Table of crystals that contain gallium with effective electron mass and band gap

Below are 7 crystals that contain gallium. The columns give their effective electron mass and band gap. These values come from HSE06 calculations in VASP. The column for mean atomic mass needs no calculation. It follows directly from the formula.

```
crystal,electron mass (mₑ),mean atomic mass (u),band gap (eV)
SrAlGaS4 (P4/nbm),0.38,44.65,3.7
Al3Ga2InP6 (P3m1),0.31,43.42,2.0
NaGaSe2 (I-42d),0.23,62.66,2.8
GaCd2CuS4 (I-42m),0.18,60.79,1.9
GaAlSb2 (P3m1),0.11,85.06,0.9
Al2GaCd3As3Se3 (Cm),0.10,76.88,1.7
GaIn6P7 (R3),0.09,69.68,1.6
```

Of all crystals here, SrAlGaS4 has the largest band gap. Its value is 3.7 eV. The smallest band gap is that of GaAlSb2, at 0.9 eV. Crystals with a larger band gap mostly have a larger effective electron mass as well. This is a tendency, not a strict rule. An exception: NaGaSe2 has a band gap of 2.8 eV, above the 2.0 eV of Al3Ga2InP6. Its effective electron mass, 0.23 mₑ, is smaller than the 0.31 mₑ of Al3Ga2InP6.